### Films that contain gold, with density of states near the Fermi level, surface energy and work function

We calculated the density of states near the Fermi level, surface energy and work function of 9 films that contain gold with PBEsol, using GPAW 26.7.0. The table collects the results.

```
crystal	crystal structure	film	DOS within 0.2 eV of the Fermi level (states/eV per atom)	surface energy (J/m²)	work function (eV)
AuPd2(001)	Cmcm	9.9 Å	1.256	1.69	5.4
AlAu2(001)	I4/mmm	13.1 Å	0.272	1.44	4.9
Ni2AuSn(001)	Cmcm	6.5 Å	0.665	1.27	4.8
AgAu(11-20)	R-3m	8.6 Å	0.348	1.22	4.7
CuAuSb(010)	Pmm2	6.3 Å	0.453	0.79	4.7
Ga2Au(111)	antifluorite	7.0 Å	0.423	0.78	4.2
InAu2Sb(100)	Pmmn	4.3 Å	0.750	0.72	4.3
In4Au(001)	Ccce	6.4 Å	0.537	0.70	4.1
CdAuSn2(10-10)	P-3m1	7.8 Å	0.382	0.59	4.3
```

Crystals with a higher surface energy mostly have a larger work function too. Ga2Au(111) and CdAuSn2(10-10) go against this. Ga2Au(111) has the higher surface energy, 0.78 J/m² to 0.59 J/m², while its work function of 4.2 eV is smaller than the 4.3 eV of CdAuSn2(10-10). The surface energy ranges from 0.59 J/m² for CdAuSn2(10-10) up to 1.69 J/m² for AuPd2(001).